## Defect formation energy and maximum gap near the Fermi level of point defects in crystals that contain lanthanum

We ran PBEsol calculations in Quantum ESPRESSO on 7 point defects in crystals that contain lanthanum, and the table shows the resulting defect formation energy and maximum gap near the Fermi level.

| crystal | crystal structure | defect | defect formation energy (eV) | max. gap near the Fermi level (eV) |
|---|---|---|---|---|
| LiLa4AuO8 | Cmmm | La vacancy (site 2 of 2), cell of 27 atoms | 13.29 | 1.6 |
| La2O3 | P-3m1 | La vacancy, +1.5% biaxial strain in the (0001) plane, cell of 29 atoms | 12.50 | 3.9 |
| LaAl2BiO6 | I-42m | Al vacancy, cell of 39 atoms | 11.43 | 2.8 |
| LaCuSO | P4/nmm | La vacancy, +1% biaxial strain in the (001) plane, cell of 31 atoms | 9.34 | 1.9 |
| La3YO6 | P3m1 | O vacancy (site 6 of 6), cell of 29 atoms | 6.23 | 2.9 |
| LaYNb2O8 | C2 | O vacancy (site 2 of 4), cell of 23 atoms | 5.80 | 2.6 |
| LaYO3 | P3m1 | La interstitial, cell of 31 atoms | 5.80 | 3.2 |

No clear trend links the defect formation energy to the maximum gap near the Fermi level in the data shown here. If we separate out the 3 crystals that contain yttrium, their mean defect formation energy is 5.94 eV, against 11.64 eV for the remainder of the table. The defects are neutral, and their energies refer to atoms exchanged with the pure elements.